## On the elastic constant C12, Poisson's ratio, elastic constant C11 and Grüneisen parameter of crystals that contain phosphorus

Set out below are the elastic constant C12, Poisson's ratio, elastic constant C11 and Grüneisen parameter of 9 crystals that contain phosphorus. Every value was calculated with UPET 0.3.1, using PET-OMAD-S.

```
crystal,structure,C12 (GPa),Poisson's ratio,C11 (GPa),Grüneisen parameter at 300 K
Al4PN3,P-43m,128,0.30,216.30,0.25
Al3InP4,I-42m,62,0.29,111.55,0.40
Al3GaP4,P-43m,62,0.28,120.55,0.47
AlInP2,R3m,50,0.30,125.38,0.52
AlGa3P4,P-4m2,31,0.27,147.05,0.57
GaBP2,P-4m2,47,0.24,217.85,0.77
SrCuP,P6_3/mmc,36,0.21,157.69,1.01
SrFe2P2,I4/mmm,62,0.24,216.34,1.18
Ru2P,antifluorite,119,0.37,446.56,1.89
```

There is a general tendency for the Poisson's ratio to be higher in those crystals whose elastic constant C12 is higher. Compare Al3GaP4 with AlInP2: the elastic constant C12 is higher for Al3GaP4 (62 GPa, against 50 GPa), whereas the Poisson's ratio is lower (0.28, against 0.30).